Point defects in crystals that contain zinc: substitution energy, maximum gap near the Fermi level and change in volume per atom

The table lists the substitution energy, maximum gap near the Fermi level and change in volume per atom of 9 point defects in crystals that contain zinc, calculated with PBEsol in VASP.

| crystal | crystal structure | defect | substitution energy (eV) | max. gap near the Fermi level (eV) | change in volume (%) |
|---|---|---|---|---|---|
| ZnBeO2 | I-42d | Al-doped, cell of 32 atoms | -1.274 | 2.75 | 0.71 |
| TiZnO3 | C2/m | Mg-doped, cell of 30 atoms | -3.030 | 3.12 | -0.12 |
| Mg3Zn2O5 | R-3m | P-doped, cell of 40 atoms | 7.179 | 1.11 | 4.55 |
| ZnCdGe2P4 | I-4 | Au-doped, cell of 32 atoms | 0.525 | 0.85 | -1.08 |
| Mg2Zn3HgS6 | P3m1 | In-doped, cell of 36 atoms | 1.307 | 0.80 | 2.49 |
| MgZnO2 | R-3m | Cl-doped, +2.4% biaxial strain in the (0001) plane, cell of 28 atoms | 4.601 | 2.27 | 3.89 |
| Mg4ZnO5 | R-3m | H-doped, cell of 40 atoms | 6.230 | 3.56 | 1.32 |
| SrZn2P2 | P-3m1 | Au-doped, cell of 30 atoms | 0.771 | 0.56 | 0.39 |
| Ba2ZnSb2 | Ibam | Cd-doped, cell of 30 atoms | 0.125 | 0.25 | 1.06 |

As a tendency, the substitution energy increases with the change in volume per atom, so crystals with a larger change in volume per atom mostly show a higher substitution energy. Al-doped ZnBeO2 goes against this tendency: its change in volume per atom is larger than that of Au-doped ZnCdGe2P4 (0.71 % against -1.08 %), yet its substitution energy is lower (-1.274 eV against 0.525 eV).